Young's modulus, density and bulk modulus of crystals that contain gallium

In this experiment 11 crystals that contain gallium were calculated with CHGNet 0.3.0 in the chgnet package, and their Young's modulus, density and bulk modulus are set out below.

| crystal | structure | Young's modulus (GPa) | density (g/cm³) | bulk modulus (GPa) |
|---|---|---|---|---|
| GaAs | wurtzite | 14.9 | 5.0 | 25.8 |
| Ga3InAs4 | P-43m | 8.6 | 5.1 | 49.3 |
| GaSb | zinc blende | 15.2 | 5.3 | 36.1 |
| GaSb | wurtzite | 18.4 | 5.3 | 26.5 |
| Sr2VGaO6 | Fm-3m | 163.4 | 5.5 | 139.0 |
| Ga2MoO6 | P4_2/mnm | 168.3 | 5.7 | 146.1 |
| CsGaTc2O6 | P4/mmm | 170.3 | 6.0 | 152.7 |
| Ga2O3 | R-3c | 147.8 | 6.2 | 186.3 |
| GaInN2 | Pmn2_1 | 116.8 | 6.4 | 135.2 |
| GaInCu2W4O16 | C2 | 91.3 | 7.6 | 103.7 |
| GaPt3 | Cu3Au type | 42.1 | 17.7 | 210.4 |

No crystal in the table exceeds GaPt3 in density (17.7 g/cm³), and none falls below GaAs (5.0 g/cm³). Sorting the table by bulk modulus shows the density increasing for the most part. An exception is Ga2MoO6: its bulk modulus is higher than that of GaInCu2W4O16 (146.1 GPa against 103.7 GPa), yet its density is lower (5.7 g/cm³ against 7.6 g/cm³).